Results for crystals that contain titanium: mean nearest-neighbour distance, Young's modulus, longitudinal speed of sound and Debye temperature

The table below lists the mean nearest-neighbour distance, Young's modulus, longitudinal speed of sound and Debye temperature of 11 crystals that contain titanium, calculated with MACE-MPA-0 in MACE.

| crystal | mean nearest-neighbour distance (Å) | Young's modulus (GPa) | longitudinal speed of sound (km/s) | elastic Debye temperature (K) |
|---|---|---|---|---|
| TiIr3Ru3Mo (P4mm) | 2.71 | 406.9 | 5.9 | 449.08 |
| Ti2Sn3O10 (P4_2/mnm) | 2.00 | 228.7 | 7.2 | 573.98 |
| TiTaWN3 (P-62c) | 2.04 | 218.1 | 5.9 | 393.59 |
| Ti7IrSi8 (Pm) | 2.46 | 188.3 | 6.7 | 502.34 |
| TiFeTe (half-Heusler) | 2.52 | 158.2 | 5.8 | 360.08 |
| TiMo (Cmmm) | 2.68 | 146.1 | 5.8 | 356.41 |
| Ti3NiPt2Ge3 (I-4m2) | 2.53 | 143.7 | 5.1 | 321.46 |
| Hf2TiSnO8 (P2) | 2.02 | 127.8 | 5.8 | 372.96 |
| TiGe3N4O2 (P1) | 1.81 | 90.2 | 5.0 | 412.91 |
| TiTaCo2 (P4/mmm) | 2.62 | 53.3 | 4.5 | 187.78 |
| TiO2 (P3_221) | 1.83 | 41.2 | 5.0 | 327.39 |

At the upper end of the Debye temperature values is Ti2Sn3O10 with 573.98 K. At the lower end is TiTaCo2 with 187.78 K. The Debye temperature and the longitudinal speed of sound broadly rise together. Crystals with a higher Debye temperature mostly also have a higher longitudinal speed of sound. Compare TiGe3N4O2 with TiMo. The Debye temperature is 412.91 K for TiGe3N4O2 and 356.41 K for TiMo, so it is higher for TiGe3N4O2, yet the longitudinal speed of sound of TiGe3N4O2, 5.0 km/s, is lower than the 5.8 km/s of TiMo.

As a caveat, the calculations do not demonstrate that all of these crystals can be produced. Some of them have so far been described only on paper.